## The elastic constant C11 and transverse speed of sound of crystals of space group R-3m that contain selenium

This table covers 12 crystals of space group R-3m that contain selenium. For each, the elastic constant C11 and transverse speed of sound were computed with SevenNet-0. SevenNet was used.

| crystal | C11 (GPa) | transverse speed of sound (km/s) |
|---|---|---|
| Zr2SeN | 223 | 2.97 |
| Ge2SeS | 101 | 2.57 |
| Zn2SeS | 131 | 2.30 |
| Sn2SeS | 76 | 1.87 |
| LiSbSe2 | 67 | 1.83 |
| Sn2TeSe | 60 | 1.73 |
| Eu2SeO | 86 | 1.69 |
| Pb7Se3S4 | 73 | 1.67 |
| Pb2SeS | 72 | 1.66 |
| Pb2TeSe | 66 | 1.62 |
| Rb2PbSeSO6 | 54 | 1.43 |
| HgSbSe2 | 71 | 1.15 |

When the crystals are compared, a higher transverse speed of sound is usually matched by a higher elastic constant C11. One exception is LiSbSe2 compared with Pb7Se3S4: LiSbSe2 has the higher transverse speed of sound of the two (1.83 km/s against 1.67 km/s), yet its elastic constant C11 is lower (67 GPa against 73 GPa). The tendency is likewise broken by Sn2TeSe and Pb2SeS. For Sn2TeSe, a transverse speed of sound of 1.73 km/s is obtained. For Pb2SeS, 1.66 km/s is obtained. So Sn2TeSe has the higher transverse speed of sound. Its elastic constant C11 of 60 GPa is still lower than that of Pb2SeS (72 GPa). At the top of the range in transverse speed of sound stands Zr2SeN, with 2.97 km/s. At the bottom stands HgSbSe2, with 1.15 km/s. Consider Ge2SeS 2.57 km/s, Sn2SeS 1.87 km/s, Pb2SeS 1.66 km/s. One element is replaced by the next one down its group. The transverse speed of sound falls every time.